Crystals that contain silver and their calculated effective hole mass, formation energy, effective electron mass and volume per atom

For 7 crystals that contain silver, the table gives the effective hole mass, formation energy, effective electron mass and volume per atom as obtained from PBEsol+D3 calculations carried out with SIESTA 5.4.2.

| crystal | structure | hole mass (mₑ) | formation energy (eV/atom) | electron mass (mₑ) | volume per atom (Å³) |
|---|---|---|---|---|---|
| AlGaAg2O4 | P-6m2 | 1.281 | -1.8119 | 0.433 | 11.38 |
| Al2AgAuS4 | I-4 | 0.652 | -0.7786 | 0.190 | 20.27 |
| K2AgSbCl6 | Fm-3m | 0.321 | -1.5550 | 0.354 | 27.72 |
| GaAg2BTeSe3 | P1 | 0.241 | -0.1738 | 0.131 | 22.11 |
| CsKAgSbCl6 | F-43m | 0.333 | -1.6264 | 0.353 | 28.25 |
| Cs2AgSbCl6 | Fm-3m | 0.346 | -1.6986 | 0.353 | 28.79 |
| GaAg2BTe4 | I-4 | 0.211 | 0.0371 | 0.095 | 26.46 |

The effective hole mass and the formation energy run roughly against each other: a larger effective hole mass usually comes with a lower formation energy. The trend does not hold for Al2AgAuS4 and CsKAgSbCl6. With 0.652 mₑ, Al2AgAuS4 has the larger effective hole mass (against 0.333 mₑ for CsKAgSbCl6), but its formation energy is higher: -0.7786 eV/atom against -1.6264 eV/atom.